Using GPAW with PBE, density, formation energy and mean nearest-neighbour distance were computed for 12 crystals that contain antimony, and these values make up the table below. The mean atomic mass is not a calculated result: it follows directly from the formula.

| crystal | structure | density (g/cm³) | formation energy (eV/atom) | mean atomic mass (u) | mean nearest-neighbour distance (Å) |
|---|---|---|---|---|---|
| SnSb | CsCl type | 7.34 | 0.130 | 120.23 | 3.2812 |
| AlIn2SbAs2 | I-4m2 | 4.99 | -0.240 | 88.04 | 2.6307 |
| AlInSbAs | Pm | 4.75 | -0.219 | 84.62 | 2.6082 |
| SrMnFeSbO6 | R3 | 5.70 | -1.693 | 41.62 | 2.0348 |
| Sn3SbAs2 | Immm | 6.66 | -0.019 | 104.62 | 2.8992 |
| BiSb | P2_1/m | 7.93 | 0.008 | 165.37 | 2.9881 |
| AlSbAs2 | R3m | 4.18 | -0.062 | 74.65 | 2.5471 |
| Ga2InSbAs2 | P3m1 | 5.22 | -0.189 | 87.64 | 2.5852 |
| AuPdSnSb | P3m1 | 10.08 | -0.306 | 135.97 | 2.7956 |
| Ga4Sb2AsP | P3m1 | 4.98 | -0.210 | 78.54 | 2.5319 |
| In4Sb3P | P-43m | 5.31 | -0.131 | 106.94 | 2.7189 |
| B4Sb2AsP | P3m1 | 5.26 | 0.192 | 49.08 | 2.1095 |

As a rule, though not without exceptions, a higher mean atomic mass goes together with a higher density in this table. Compare AlIn2SbAs2 with SrMnFeSbO6. With 88.04 u against 41.62 u, AlIn2SbAs2 has the higher mean atomic mass, and still its density is lower: 4.99 g/cm³ against 5.70 g/cm³. Comparing AlIn2SbAs2 with SrMnFeSbO6, we see that AlIn2SbAs2 has the heavier atoms and yet the lower density. This follows from the room they take up, 29.3 Å³ per atom against 12.1 Å³, because density is mean atomic mass over volume per atom. AlInSbAs and B4Sb2AsP do not follow the tendency either. Here AlInSbAs has the higher mean atomic mass, at 84.62 u against 49.08 u for B4Sb2AsP, while its density is lower, with 4.75 g/cm³ against 5.26 g/cm³. Density is the mean atomic mass divided by the volume per atom. For AlInSbAs the volume per atom is 29.6 Å³, against 15.5 Å³ for B4Sb2AsP, which is enough to make AlInSbAs the less dense crystal even though its atoms are heavier. Of all entries, AuPdSnSb shows the highest density (10.08 g/cm³), while AlSbAs2 shows the lowest (4.18 g/cm³). Averaged over the 3 crystals that contain tin, the density comes to 8.03 g/cm³, compared with 5.37 g/cm³ for the rest.